We calculated the formation energies of 12 crystals that contain palladium. The method was PBEsol, and the program was GPAW. The results are in the table. The mean atomic mass came from the formula alone, not from the calculations.

```json
[
  {"crystal": "Y5Pd2Bi (I4/mcm)", "mean atomic mass (u)": 108.3, "formation energy (eV/atom)": -0.73},
  {"crystal": "Ti4Pd7Ge6 (Im-3m)", "mean atomic mass (u)": 80.7, "formation energy (eV/atom)": -0.58},
  {"crystal": "Ti5Pd3Si8 (Pm)", "mean atomic mass (u)": 49.0, "formation energy (eV/atom)": -0.63},
  {"crystal": "TiPdSi4 (Amm2)", "mean atomic mass (u)": 44.4, "formation energy (eV/atom)": -0.27},
  {"crystal": "NiPdGe2 (Pmn2_1)", "mean atomic mass (u)": 77.6, "formation energy (eV/atom)": -0.41},
  {"crystal": "ZnNiAuPd (F-43m)", "mean atomic mass (u)": 106.9, "formation energy (eV/atom)": -0.19},
  {"crystal": "NiPdB2 (Pmn2_1)", "mean atomic mass (u)": 46.7, "formation energy (eV/atom)": -0.14},
  {"crystal": "Fe2NiPdB2 (Cm)", "mean atomic mass (u)": 49.7, "formation energy (eV/atom)": -0.19},
  {"crystal": "NiPdSi2 (P2_1)", "mean atomic mass (u)": 55.3, "formation energy (eV/atom)": -0.42},
  {"crystal": "Rb2PdC2 (P-3m1)", "mean atomic mass (u)": 60.3, "formation energy (eV/atom)": 0.08},
  {"crystal": "CoPdSi (Pm)", "mean atomic mass (u)": 64.5, "formation energy (eV/atom)": -0.54},
  {"crystal": "Ni7PdPtRu3 (Pmmm)", "mean atomic mass (u)": 84.6, "formation energy (eV/atom)": 0.17}
]
```

No clear pattern connected mean atomic mass with formation energy among these crystals. The formation energy ranged from -0.73 eV/atom for Y5Pd2Bi to 0.17 eV/atom for Ni7PdPtRu3. Ti5Pd3Si8 and Fe2NiPdB2 had nearly the same mean atomic mass, 49.0 u and 49.7 u. Their formation energy differed clearly: -0.63 eV/atom against -0.19 eV/atom. The 6 crystals that contain nickel had a mean formation energy of -0.20 eV/atom. The others averaged -0.45 eV/atom. These were calculated crystals. The calculations did not show that all can be made, and some exist only on paper.